Crystals of space group P-42m compared by lattice parameter a and density

For 9 crystals of space group P-42m, the lattice parameter a and density listed here come from calculations with CHGNet 0.3.0, carried out in the chgnet package. One column stands apart: the mean atomic mass is read off the formula, not obtained from the calculations.

```
crystal,mean atomic mass (u),a (Å),density (g/cm³)
ZnCdHg2Te4,136,6.5096,6.5
ZrHf3O8,63,5.0987,9.1
AlGaIn2P4,56,5.7101,4.1
Hf2TiNbO8,52,5.1095,7.9
ZrHf2TiO8,52,5.0789,7.8
NaLi2TiCuSe4,52,6.3006,3.4
Hf2TiGeO8,50,5.1211,8.0
Al2GaInP4,45,5.6121,3.4
Li2VCuS4,32,5.8837,2.3
```

There is a general trend linking the two properties. Crystals whose lattice parameter a is larger mostly have a density that is lower. ZnCdHg2Te4 and Al2GaInP4 go against the tendency: ZnCdHg2Te4 has the larger lattice parameter a of the two (6.5096 Å against 5.6121 Å), while its density is higher (6.5 g/cm³ against 3.4 g/cm³). The lattice parameter a spans a range from 5.0789 Å for ZrHf2TiO8 up to 6.5096 Å for ZnCdHg2Te4. A mean lattice parameter a of 5.1021 Å for the 4 crystals that contain hafnium stands against 6.0032 Å for all the others.